## Calculated mean nearest-neighbour distance, work function and density of states near the Fermi level of films with (100) faces

In this example, 10 films with (100) faces are compared. Their mean nearest-neighbour distance, work function and density of states near the Fermi level were calculated with PBEsol, using the unnamed plane-wave code.

```
crystal          crystal structure    film  mean nearest-neighbour distance (Å)  work function (eV)  DOS within 0.2 eV of the Fermi level (states/eV per atom)
TiW2(100)                     Fmmm   6.3 Å                                2.599               3.967                                                      1.276
Ni2Ag3(100)                   C2/m   3.8 Å                                2.562               4.546                                                      1.250
ZrTiSi2Ge2(100)                 C2   6.6 Å                                2.599               4.139                                                      0.578
ZrCoBC(100)                 P4/nmm   6.7 Å                                1.820               4.411                                                      0.565
ThBi2(100)                  P4/nmm   4.5 Å                                3.097               4.665                                                      0.496
NbW2CN2(100)                    C2   6.1 Å                                2.072               3.562                                                      0.491
In(100)                     I4/mmm  13.4 Å                                3.251               3.998                                                      0.491
ThCoSi3(100)                  I4mm  10.3 Å                                2.390               4.033                                                      0.420
RuB2(100)                     Pmmn   5.7 Å                                1.850               5.174                                                      0.357
ZrTa2C3(100)                P2_1/m  16.6 Å                                2.179               3.563                                                      0.302
```

The largest work function in the table is found for RuB2(100) (5.174 eV), and the smallest work function for NbW2CN2(100) (3.562 eV). If the density of states near the Fermi level and the work function of the crystals are compared, no clear pattern is found.